## Effective electron mass, effective hole mass, formation energy and mean nearest-neighbour distance for a set of crystals of space group I4mm

We calculated the effective electron mass, effective hole mass, formation energy and mean nearest-neighbour distance of 10 crystals of space group I4mm with PBEsol in VASP 6.6.1 and give the results in the table.

| crystal | electron mass (mₑ) | hole mass (mₑ) | formation energy (eV/atom) | mean nearest-neighbour distance (Å) |
|---|---|---|---|---|
| BaLaScO4 | 0.589 | 1.39 | −3.314 | 2.1863 |
| Sr3ZrTiO7 | 0.662 | 1.40 | −3.234 | 2.1273 |
| Sr3ScNbO7 | 0.433 | 1.52 | −3.127 | 2.1100 |
| Th4SeS3O4 | 0.456 | 0.39 | −3.101 | 2.5803 |
| RbKMnF4 | 0.500 | 1.17 | −2.585 | 2.2592 |
| CsKMnF4 | 0.475 | 1.21 | −2.579 | 2.2985 |
| Zr2TiSnPb4O12 | 0.322 | 0.64 | −2.255 | 2.0917 |
| Ca4AsPO | 0.270 | 0.37 | −1.745 | 2.5332 |
| Rb2Tl2BrCl5 | 0.278 | 0.56 | −1.284 | 2.8092 |
| Ca2Pb2BiSbS | 0.221 | 0.38 | −0.644 | 2.8341 |

Of the crystals in the table, Sr3ZrTiO7 has the largest effective electron mass, 0.662 mₑ, and Ca2Pb2BiSbS the smallest, 0.221 mₑ. In most cases a crystal whose effective electron mass is larger than another's has a formation energy that is lower. Compare RbKMnF4 and Sr3ScNbO7: the effective electron mass is 0.500 mₑ for RbKMnF4 and 0.433 mₑ for Sr3ScNbO7, while the formation energy is −2.585 eV/atom and −3.127 eV/atom. So here the larger effective electron mass goes with the higher formation energy.